What follows are the calculated density and effective hole mass of 11 crystals that contain tellurium. The method was r2SCAN, and the program was VASP.

| crystal | structure | density (g/cm³) | hole mass (mₑ) |
|---|---|---|---|
| Zn2Cd2HgTe5 | Cm | 6.109 | 0.19 |
| Cd6Te4SeS | P3 | 5.538 | 0.25 |
| Ga3In5Te8 | C2 | 5.854 | 0.28 |
| Zn5HgTe6 | Cm | 6.046 | 0.20 |
| Li2AlGaTeSe3 | P1 | 3.978 | 0.53 |
| Pb2TeSe | P4/mmm | 8.025 | 0.11 |
| Ge4SnTe5 | Cm | 5.976 | 0.17 |
| Na2TeO3 | P-3 | 4.090 | 2.89 |
| AlInCu2Te4 | I-4 | 5.611 | 0.23 |
| LiAlTe2 | R3m | 4.016 | 0.58 |
| Mg4HgTe5 | I-4 | 4.563 | 0.40 |

Pb2TeSe has the highest density in the table. The lowest belongs to Li2AlGaTeSe3. There is a clear tendency here. The effective hole mass is usually smaller when the density is higher. Compare Na2TeO3 with Li2AlGaTeSe3. The density is 4.090 g/cm³ for Na2TeO3 and 3.978 g/cm³ for Li2AlGaTeSe3. The effective hole mass is 2.89 mₑ for Na2TeO3 and 0.53 mₑ for Li2AlGaTeSe3. So Na2TeO3 has the higher density but the larger effective hole mass. The density of Na2TeO3 is 4.090 g/cm³, and that of LiAlTe2 is 4.016 g/cm³. These are nearly the same. The effective hole mass, 2.89 mₑ against 0.58 mₑ, is clearly not. Crystals that contain aluminium number 3 here. They have a mean density of 4.535 g/cm³, while the others have one of 5.775 g/cm³.